Density, volume per atom and formation energy across crystals of space group Pnma

Here are 7 crystals of space group Pnma with their density, volume per atom and formation energy. The values come from PBEsol calculations run in GPAW.

| crystal | density (g/cm³) | volume per atom (Å³) | formation energy (eV/atom) |
|---|---|---|---|
| IrSi | 13.0 | 14.1 | -0.711 |
| HfPdSi | 11.0 | 15.8 | -1.021 |
| HfTaSi | 12.4 | 17.3 | -0.739 |
| BaF2 | 5.5 | 17.6 | -3.837 |
| ZrIn | 7.6 | 22.4 | -0.264 |
| CsPbCl3 | 4.6 | 32.3 | -1.565 |
| CsSrBr3 | 3.9 | 39.6 | -2.165 |

Of all the crystals here, BaF2 has the lowest formation energy, -3.837 eV/atom, and ZrIn the highest, -0.264 eV/atom. Crystals with a higher density mostly have a higher formation energy as well, though not in every case. HfTaSi and ZrIn go against this. HfTaSi has the higher density of the two (12.4 g/cm³ against 7.6 g/cm³), yet its formation energy is lower: -0.739 eV/atom against -0.264 eV/atom. The 3 crystals that contain silicon have a mean formation energy of -0.824 eV/atom, the others one of -1.958 eV/atom.